**Calculated electron affinity, ionisation energy and band gap, films that contain silicon**

This data set holds 6 films that contain silicon with their electron affinity, ionisation energy and band gap, all calculated with PBEsol using GPAW with local orbitals. The structures used here had first been relaxed with r2SCAN.

| crystal | crystal structure | film | electron affinity (eV) | ionisation energy (eV) | band gap (eV) |
|---|---|---|---|---|---|
| Si2Ge2SnC(11-20) | P3m1 | 3.8 Å | 4.25 | 4.9 | 0.62 |
| Si2GeSnC2(11-20) | P3m1 | 3.5 Å | 4.08 | 5.0 | 0.90 |
| SrGaSiH(11-20) | P3m1 | 8.3 Å | 3.44 | 4.0 | 0.51 |
| SiGeSn2(11-20) | P3m1 | 8.4 Å, H-capped | 3.43 | 4.4 | 0.98 |
| SiGe(100) | Ama2 | 7.8 Å, H-capped | 3.28 | 4.4 | 1.16 |
| SiO2(100) | I4_1/amd | 7.0 Å | 2.55 | 7.0 | 4.47 |

The band gap ranged from 0.51 eV for SrGaSiH(11-20) to 4.47 eV for SiO2(100). A larger electron affinity tended to go with a smaller band gap in this table. Not every pair followed it. Si2Ge2SnC(11-20) had a larger electron affinity than SrGaSiH(11-20) (4.25 eV against 3.44 eV), but a band gap of 0.62 eV, which was larger than the 0.51 eV of SrGaSiH(11-20).